Electron affinity and band gap of films that contain bismuth

The following table covers 13 films that contain bismuth. Their electron affinity and band gap are not measured values but results of r2SCAN calculations that I carried out with the unnamed plane-wave code.

```
crystal           crystal structure    film  electron affinity (eV)  band gap (eV)
GaIn4Bi3As2(100)              I-4m2   4.6 Å                   4.143           0.23
Sr2Ca2BiSbO(100)               I4mm   9.5 Å                   2.432           0.27
KBiS2(10-10)                   R-3m   7.2 Å                   4.184           0.32
AlGaBiAs(11-20)                 R3m  12.6 Å                   4.069           0.53
Li9Bi2Sb(001)                  Immm   7.0 Å                   3.369           0.86
Bi2TeO2(101)                 I4/mmm   3.8 Å                   3.589           1.09
LaBiO4(001)                    C2/c  10.3 Å                   4.807           1.13
MgBi2O6(100)               P4_2/mnm   4.9 Å                   6.978           1.15
SrBi2O6(11-20)                P-31m   5.6 Å                   6.018           1.41
SrAgBiSe3(010)               P2_1/m   4.2 Å                   3.389           1.91
GaBiO3(001)                    Pcca  19.8 Å                   2.522           2.34
AlBiO3(11-20)                   R3c   5.4 Å                   2.328           2.95
BiVO4(101)                   I4_1/a   9.3 Å                   3.479           2.96
```

The band gap is largest for BiVO4(101) and smallest for GaIn4Bi3As2(100), with values of 2.96 eV and 0.23 eV. The electron affinity does not follow the band gap in any evident way here. A similar band gap need not mean a similar electron affinity. LaBiO4(001) and MgBi2O6(100) have band gaps of 1.13 eV and 1.15 eV, but electron affinities of 4.807 eV and 6.978 eV. The mean band gap is 1.66 eV for the 8 crystals that contain oxygen and 0.77 eV for the others.